The table below lists the Fermi velocity and density of states near the Fermi level of 9 crystals of three elements, as calculated with rev-vdW-DF2 in VASP 6.6.1. The crystal structures used here had previously been relaxed with PBEsol. The column of mean atomic mass is given for reference and follows from the formula alone.

\begin{tabular}{lrrrr}
\hline
crystal & structure & mean Fermi velocity (×10⁵ m/s) & mean atomic mass (u) & DOS within 0.2 eV of the Fermi level (states/eV per atom) \\
\hline
SrZrSb2 & R-3m & 5.995 & 105.59 & 0.24 \\
SrZrBi2 & R-3m & 5.614 & 149.20 & 0.26 \\
Li2AgGe & Heusler & 9.970 & 48.59 & 0.30 \\
ZnNiSb & half-Heusler & 8.650 & 81.94 & 0.37 \\
HgSiSb2 & P4/mmm & 9.360 & 118.05 & 0.42 \\
TiNbSi2 & Immm & 5.433 & 49.24 & 0.49 \\
TiCuO2 & R-3m & 2.990 & 35.85 & 0.57 \\
TaPC2 & R3m & 2.560 & 58.99 & 0.74 \\
TiRh2W & P4/mmm & 3.907 & 109.38 & 0.88 \\
\hline
\end{tabular}

The Fermi velocities range from 2.560 ×10⁵ m/s for TaPC2 to 9.970 ×10⁵ m/s for Li2AgGe. An inverse relation between density of states near the Fermi level and Fermi velocity is observed: a higher density of states near the Fermi level mostly goes with a lower Fermi velocity. This does not hold for HgSiSb2 compared with SrZrBi2. With a higher density of states near the Fermi level, 0.42 states/eV per atom versus 0.26 states/eV per atom, HgSiSb2 nonetheless has a higher Fermi velocity, 9.360 ×10⁵ m/s versus 5.614 ×10⁵ m/s. The mean Fermi velocity is 8.002 ×10⁵ m/s among the 3 crystals that contain antimony and 5.079 ×10⁵ m/s among those that do not.